The table below lists the distance to the site's neighbours, change in volume per atom and maximum gap near the Fermi level of 12 point defects in crystals that contain germanium, calculated with r2SCAN in the unnamed plane-wave code.

```
crystal    crystal structure                      defect  mean distance to neighbours (Å)  change in volume (%)  max. gap near the Fermi level (eV)
In2Ge2O7                C2/m  Si-doped, cell of 33 atoms                             1.64                  −1.6                                 2.9
Si3GeO8                 C2/m                     6.25% F                             1.93                   3.6                                 3.3
Li2GeO3               Cmc2_1   N-doped, cell of 36 atoms                             1.97                   0.9                                 1.8
SiGeO4                P2_1/c                      25% Sb                             2.02                   8.5                                 2.3
GeN2                    Pa-3                     12.5% F                             2.08                   4.0                                 2.3
Sc2Ge2O7                C2/m  Se-doped, cell of 33 atoms                             2.21                   2.2                                 3.7
Mg2GeO4               spinel  Ag-doped, cell of 56 atoms                             2.23                   1.5                                 2.3
Ga4GeO8                 C2/m  Pb-doped, cell of 26 atoms                             2.26                   6.6                                 1.7
Ge2SnC3                   Cc   P-doped, cell of 36 atoms                             2.34                   3.0                                 1.5
BeCdGe2P4                I-4  Pb-doped, cell of 40 atoms                             2.60                   1.7                                 1.0
CdCu2GeS4             Pmn2_1  Bi-doped, cell of 32 atoms                             2.62                   3.4                                 0.9
GeTe                     R3m  Na-doped, cell of 32 atoms                             3.12                  −0.3                                 0.7
```

The maximum gap near the Fermi level ranges from 0.7 eV for Na-doped GeTe to 3.7 eV for Se-doped Sc2Ge2O7. In most cases, the crystal with the larger distance to the site's neighbours has the smaller maximum gap near the Fermi level.

Compare Se-doped Sc2Ge2O7 and N-doped Li2GeO3: Se-doped Sc2Ge2O7 has a larger distance to the site's neighbours, 2.21 Å against 1.97 Å, and still its maximum gap near the Fermi level of 3.7 eV is larger than the 1.8 eV of N-doped Li2GeO3. Compare Se-doped Sc2Ge2O7 (distance to the site's neighbours 2.21 Å, maximum gap near the Fermi level 3.7 eV) with Ag-doped Mg2GeO4 (distance to the site's neighbours 2.23 Å, maximum gap near the Fermi level 2.3 eV): close in the first, clearly apart in the second. For the 7 entries that contain oxygen, the maximum gap near the Fermi level averages 2.6 eV. The remaining entries average 1.3 eV.